### Crystals with the zinc-blende structure that contain nitrogen: lattice parameter a and band gap

Listed are 8 crystals with the zinc-blende structure that contain nitrogen with their lattice parameter a and band gap, as calculated with TPSS in VASP. Unlike the other columns, the mean atomic mass comes from the formula alone.

| crystal | a (Å) | mean atomic mass (u) | band gap (eV) |
|---|---|---|---|
| InN | 5.042 | 64.41 | 0.00 |
| ScN | 4.895 | 29.48 | 2.44 |
| TaN | 4.755 | 97.48 | 0.00 |
| TiN | 4.598 | 30.94 | 0.00 |
| GaN | 4.531 | 41.87 | 1.55 |
| VN | 4.452 | 32.47 | 0.00 |
| AlN | 4.387 | 20.49 | 3.29 |
| BN | 3.625 | 12.41 | 4.45 |

The mean atomic mass and the band gap largely run against each other: a higher mean atomic mass usually comes with a smaller band gap. Against this tendency, GaN has a higher mean atomic mass than TiN (41.87 u against 30.94 u) and still a larger band gap (1.55 eV against 0.00 eV). The band gap decreases at every step down the group: BN 4.45 eV, AlN 3.29 eV, GaN 1.55 eV, InN 0.00 eV.